Let's look at 11 crystals of space group P3m1. We use SevenNet 0.13.0 with SevenNet-l3i5 to calculate their maximum zone-centre phonon frequency without LO shift, estimated Vickers hardness, volume per atom and Debye temperature, and the table sums them up.

| crystal | max. phonon at Γ, no LO shift (cm⁻¹) | estimated Vickers hardness (GPa) | volume per atom (Å³) | elastic Debye temperature (K) |
|---|---|---|---|---|
| In2SbAs | 196.97 | 2.38 | 33.0 | 178.5 |
| In2SbP | 297.78 | 2.80 | 31.6 | 202.5 |
| Ga2InSbAs2 | 228.69 | 3.23 | 27.6 | 221.4 |
| Si3Sn4C | 522.38 | 3.76 | 25.0 | 261.0 |
| Si3Ge3Sn2 | 390.76 | 3.79 | 25.1 | 269.6 |
| Ga6As5P | 331.55 | 4.68 | 23.2 | 292.3 |
| Al6As5P | 413.65 | 4.93 | 23.0 | 361.3 |
| AlGa4InP6 | 391.15 | 5.55 | 21.8 | 366.3 |
| Al2Ga4P3N3 | 584.93 | 6.10 | 15.8 | 416.8 |
| Si11Sn | 423.63 | 6.25 | 21.5 | 462.9 |
| Si7GeC8 | 906.83 | 18.88 | 10.7 | 891.3 |

If we scan the Debye temperature column, Si7GeC8 comes out on top and In2SbAs ends up at the bottom. Every crystal holds the same rank in estimated Vickers hardness as in Debye temperature.